## Computed mean nearest-neighbour distance, surface energy and work function for a set of films with (100) faces that contain nitrogen

We report the mean nearest-neighbour distance, surface energy and work function of 8 films with (100) faces that contain nitrogen. Every value results from a calculation with PBEsol in GPAW.

```
crystal        crystal structure    film  mean nearest-neighbour distance (Å)  surface energy (J/m²)  work function (eV)
CsLaCdN2(100)             Cmc2_1   5.6 Å                               2.3729                  0.775               2.187
ScInN2(100)                 C2/m  14.5 Å                               2.1999                  2.188               3.988
TaNbN2(100)                 Imm2   8.8 Å                               2.1398                  3.357               4.329
WMoN2(100)                  Imm2   4.3 Å                               2.0739                  2.343               4.314
Ti3MoN2(100)                Imm2   8.3 Å                               2.0099                  2.132               3.621
Ca2ZnN2(100)              I4/mmm   8.9 Å                               2.0089                  1.439               3.340
NbCrN(100)                P4/nmm   6.0 Å                               1.9900                  3.368               3.970
CaN2(100)                 I4/mmm   5.3 Å                               1.6135                  0.662               2.588
```

A larger work function mostly goes with a higher surface energy in this set. Compared with NbCrN(100), WMoN2(100) has a larger work function (4.314 eV against 3.970 eV), yet a lower surface energy (2.343 J/m² against 3.368 J/m²), contrary to the trend. TaNbN2(100) has the largest work function in the table (4.329 eV), and CsLaCdN2(100) has the smallest work function (2.187 eV). ScInN2(100) and NbCrN(100) have nearly the same work function (3.988 eV and 3.970 eV) but clearly different surface energy (2.188 J/m² and 3.368 J/m²).